This table holds volume per atom and Fermi velocity of 13 crystals of two elements. None of it is measured. I calculated everything with r2SCAN in VASP.

```
crystal,structure,volume per atom (Å³),mean Fermi velocity (×10⁵ m/s)
CuAg,P3m1,14.6,11.873
Ir2Sb,antifluorite,18.2,10.357
TaMo3,R-3m,16.2,7.758
IrRu,R-3m,13.9,7.134
W2Mo,Immm,16.2,7.032
ReW3,R-3m,15.5,6.937
CoSi,zinc blende,16.1,6.063
Al2Ru,P-3m1,14.7,5.846
CoSi,NiAs type,12.1,5.539
TaPd,P4/nmm,16.4,4.790
MgRu,P4/mmm,15.2,3.685
MnCo2,CdI2 type,10.1,2.986
YNb,WC type,23.7,2.877
```

The volume per atom ranges from 10.1 Å³ for MnCo2 to 23.7 Å³ for YNb. I find no clear relation between the volume per atom and the Fermi velocity in this table.

Compare CuAg and Al2Ru: volume per atom 14.6 Å³ and 14.7 Å³, nearly equal. Fermi velocity 11.873 ×10⁵ m/s and 5.846 ×10⁵ m/s, clearly apart. Averaged over the 3 crystals that contain cobalt, the volume per atom is 12.8 Å³. For the others it is 16.5 Å³.